# Worked example: band gap and ionisation energy of films with (11-20) faces

The table below lists the band gap and ionisation energy of 12 films with (11-20) faces, all calculated with HSE06@PBE in GPAW 26.7.0. A relaxation with PBE preceded these calculations and provided the crystal structures.

```
crystal           crystal structure                    film  band gap (eV)  ionisation energy (eV)
CsRbH2(11-20)                  R-3m                   8.8 Å            3.0                    3.78
BiSb(11-20)                       –  9 Å, Sb at the surface            0.4                    4.58
SnPbSeS(11-20)                  R3m                   6.4 Å            0.8                    4.68
GaAlSb2(11-20)                  R3m                  13.2 Å            1.2                    4.93
SiGe(11-20)                     R3m         6.0 Å, H-capped            2.1                    5.11
GaAs(11-20)                wurtzite                  10.1 Å            1.7                    5.46
Ca3Se2S(11-20)                P-6m2                   8.2 Å            3.3                    5.48
BeCdHgTe3(11-20)               P3m1                   4.5 Å            2.6                    5.85
ZnCdSeS(11-20)                  R3m                   8.2 Å            2.6                    6.50
CdHgS2(11-20)                  P3m1                   4.2 Å            2.7                    6.57
GaAlN2(11-20)                     –  8 Å, Ga at the surface            3.3                    6.58
Al2O3(11-20)                    R-3                   4.8 Å            5.1                    8.27
```

Crystals with a higher ionisation energy mostly have a larger band gap as well. Not every pair follows this. Although GaAs(11-20) has a higher ionisation energy than CsRbH2(11-20) (5.46 eV against 3.78 eV), its band gap is smaller (1.7 eV against 3.0 eV).